The table below lists elastic constant C12, elastic constant C33 and formation energy for 12 crystals that contain carbon, calculated with MACE-MPA-0 in MACE 0.3.16. The mean atomic mass is not a calculated result. It follows from the formula.

```
crystal      structure  C12 (GPa)  mean atomic mass (u)  C33 (GPa)  formation energy (eV/atom)
Ti2Mo2CN3         P3m1        212                  42.7     670.64                      −0.755
Ni6BC2           P-62m       1140                  43.0     283.06                       0.170
Ga4C3             R-3m        127                  45.0     197.90                       0.535
Ge2SnC3           P3m1         96                  50.0     276.07                       0.618
Zr3CN2           P-3m1        150                  52.3     454.07                      −1.497
Nb8Al2C3N3       P-3m1        156                  54.7     335.70                      −0.704
HfVCN           P4/mmm        167                  63.9     550.84                      −0.943
HfVSiC             R3m         95                  67.4     167.39                      −0.501
Mn3In2Ru3C2      P-4m2        106                  72.2     247.37                       0.010
TaVC             P-3m1        167                  81.3     486.88                      −0.530
NbWC              P3m1        174                  96.3     402.61                      −0.296
HfTa2SiC2        P-3m1        139                  98.7     250.90                      −0.615
```

At the top of the elastic constant C33 range is Ti2Mo2CN3 with 670.64 GPa. At the bottom is HfVSiC with 167.39 GPa. The table shows a tendency for elastic constant C33 to be higher where elastic constant C12 is higher. Ni6BC2 and HfVCN do not fit this pattern. Elastic constant C12 is higher for Ni6BC2 (1140 GPa against 167 GPa), while its elastic constant C33 is lower (283.06 GPa against 550.84 GPa). The 4 crystals that contain nitrogen have a mean elastic constant C33 of 502.81 GPa. The others average 289.02 GPa. Not every crystal here is known to be makeable, since calculations of this kind do not show that. Some exist only on paper.